Summary of mean nearest-neighbour distance and electron affinity for films that contain silicon

All values in the table are calculated. They cover the mean nearest-neighbour distance and electron affinity of 11 films that contain silicon and come from r2SCAN+rVV10 runs in the unnamed plane-wave code.

```
crystal,crystal structure,film,mean nearest-neighbour distance (Å),electron affinity (eV)
SiGeO4(110),I4_1md,6.5 Å,1.755,5.089
SiC2(11-20),P3m1,4.4 Å,1.636,4.960
WSiC2(11-20),P3m1,7.7 Å,1.883,4.692
Si3PbC4(11-20),P3m1,6.5 Å,1.802,4.025
CeCo2Si2(100),I4/mmm,3.9 Å,2.179,3.942
TiSi(100),Pnma,6.5 Å,2.433,2.984
MgSiO3(110),Cmcm,7.7 Å,1.760,2.909
ThHfSi2O8(100),I-4m2,6.9 Å,1.726,2.785
Sr3SiO(100),Pnma,3.5 Å,2.571,2.321
ZrSiO4(101),I4_1/a,12.9 Å,1.716,2.007
Y2Si2O7(110),C2/m,16.1 Å,1.733,1.757
```

The electron affinity ranges from 1.757 eV for Y2Si2O7(110) to 5.089 eV for SiGeO4(110). The mean nearest-neighbour distance and the electron affinity do not appear to be related here in any clear way. For SiGeO4(110) and MgSiO3(110) the mean nearest-neighbour distance is almost equal (1.755 Å, 1.760 Å), whereas the electron affinity is 5.089 eV for one and 2.909 eV for the other. Splitting the table, the 3 crystals that contain carbon give a mean electron affinity of 4.559 eV, the remainder 2.974 eV.